The table lists the minimum direct gap and electron affinity of 15 films that contain indium, calculated with PBE in CP2K 2026.2.

```
crystal           crystal structure                    film  minimum direct gap (eV)  electron affinity (eV)
Sc3AlIn2N6(100)                C2/m                  13.5 Å                     1.78                   2.377
Sc3AlInN5(010)                 Imm2                   4.5 Å                     1.40                   2.594
Sc3InN4(010)                 P2_1/m                   4.9 Å                     0.54                   3.227
Ga4InAs5(11-20)                 R3m                   4.1 Å                     1.77                   3.535
Ga2InAs2P(11-20)               P3m1                   4.1 Å                     1.83                   3.562
GaInBiAs(11-20)                 R3m                   4.5 Å                     1.38                   3.587
Al2In3As4P(010)                  Cm                   8.4 Å                     1.31                   3.793
InSb(110)                         –  9 Å, Sb at the surface                     0.71                   3.803
InAlSb2(11-20)                  R3m                   9.1 Å                     1.01                   3.875
AlInSbAs(11-20)                 R3m                   8.7 Å                     1.03                   4.016
NbInO4(001)                    P2/c                   7.8 Å                     2.50                   4.157
In2PN(11-20)                   P3m1                   7.8 Å                     0.69                   4.640
GaInN2(100)                  Pmn2_1                   6.8 Å                     0.92                   4.655
In2CO(11-20)                    R3m                   3.7 Å                     1.11                   4.657
VInO4(010)                     P2/c                   5.7 Å                     2.01                   6.015
```

The largest electron affinity in the table belongs to VInO4(010), at 6.015 eV, and the smallest electron affinity to Sc3AlIn2N6(100), at 2.377 eV. The data give no clear sign that the electron affinity depends on the minimum direct gap. Separating the 3 crystals that contain scandium from the rest gives mean electron affinity values of 2.733 eV and 4.191 eV, respectively.